## A table of mean nearest-neighbour distance, Drude plasma energy and minimum optical phonon frequency for crystals of space group P-6m2 that contain copper

The table below lists the mean nearest-neighbour distance, Drude plasma energy and minimum optical phonon frequency of 9 crystals of space group P-6m2 that contain copper, all calculated with PBEsol in the unnamed plane-wave code.

| crystal | mean nearest-neighbour distance (Å) | Drude plasma energy (eV) | min. optical phonon at Γ (cm⁻¹) |
|---|---|---|---|
| Sr2NiCuAs2 | 2.65 | 3.305 | 77.1 |
| Sr2NiCuP2 | 2.57 | 3.452 | 95.9 |
| ZrTaCu2 | 2.76 | 4.312 | 58.9 |
| TiTaCu2 | 2.72 | 4.533 | 67.2 |
| HfTaCu2 | 2.77 | 4.541 | 47.8 |
| TiNbCu2 | 2.69 | 4.575 | 75.1 |
| TiCu2Mo | 2.64 | 5.313 | 77.4 |
| InCuAu2 | 2.73 | 6.622 | 45.2 |
| InCu2Sn | 2.58 | 7.880 | 117.3 |

The table spans minimum optical phonon frequency values from 45.2 cm⁻¹ for InCuAu2 up to 117.3 cm⁻¹ for InCu2Sn. On the whole, mean nearest-neighbour distance and minimum optical phonon frequency pull in opposite directions here: where the mean nearest-neighbour distance is larger, the minimum optical phonon frequency is usually lower. Exceptions exist. For ZrTaCu2, the mean nearest-neighbour distance is 2.76 Å and the minimum optical phonon frequency 58.9 cm⁻¹, for InCuAu2 they are 2.73 Å and 45.2 cm⁻¹, so the mean nearest-neighbour distance of ZrTaCu2 is larger while its minimum optical phonon frequency is higher. The series TiTaCu2 67.2 cm⁻¹, ZrTaCu2 58.9 cm⁻¹, HfTaCu2 47.8 cm⁻¹ swaps a single element for the next one down the same group, and the minimum optical phonon frequency goes down each time.